Listed are 12 point defects in crystals that contain indium. For each, gap between filled and empty levels and maximum atomic spin moment were calculated with HSE06, using the unnamed plane-wave code. All structures had been relaxed beforehand using PBE.

| crystal | crystal structure | defect | gap between filled and empty levels (eV) | max. spin moment of an atom (μB) |
|---|---|---|---|---|
| ScInO3 | P6_3/mmc | In vacancy, cell of 29 atoms | 0.000 | 0.303 |
| ScInN2 | R-3m | Fe-doped, cell of 32 atoms | 1.738 | 3.928 |
| Y2AlGa2InN6 | P1 | Y vacancy (site 1 of 2), cell of 35 atoms | 0.876 | 0.629 |
| Al2Ga3In3N8 | Cm | Ga vacancy (site 2 of 3), cell of 31 atoms | 1.044 | 0.589 |
| GaInCu2O4 | P-6m2 | N-doped, cell of 48 atoms | 0.000 | 0.320 |
| Y3InN4 | R-3m | In vacancy, +1.2% biaxial strain in the (0001) plane, cell of 31 atoms | 0.000 | 0.348 |
| Zn2In2CdO6 | R3m | Au-doped, cell of 44 atoms | 0.191 | 0.455 |
| NaSrIn3P4 | P-43m | Pt-doped, cell of 36 atoms | 0.651 | 0.214 |
| Zn2Al3InO8 | Cm | Cu-doped, cell of 28 atoms | 2.567 | 0.766 |
| ScAlIn2N4 | P-42m | 25% Cd | 0.000 | 0.200 |
| AlIn3P4 | P-43m | In-on-P antisite, cell of 32 atoms | 0.230 | 0.143 |
| AlIn3P3N | Amm2 | In vacancy (next to 1 N), cell of 31 atoms | 0.219 | 0.551 |

The largest maximum atomic spin moment in the table is that of Fe-doped ScInN2 (3.928 μB), the smallest that of the In-on-P antisite in AlIn3P4 (0.143 μB). Maximum atomic spin moment and gap between filled and empty levels tend to rise together across the table. One exception: maximum atomic spin moment is 0.348 μB for the In vacancy in Y3InN4 and 0.143 μB for the In-on-P antisite in AlIn3P4, while gap between filled and empty levels is 0.000 eV for the In vacancy in Y3InN4 and 0.230 eV for the In-on-P antisite in AlIn3P4, so the gap between filled and empty levels of the In vacancy in Y3InN4 is smaller despite its larger maximum atomic spin moment. For the 3 entries that contain scandium, the mean maximum atomic spin moment is 1.477 μB. It is 0.446 μB for all other entries.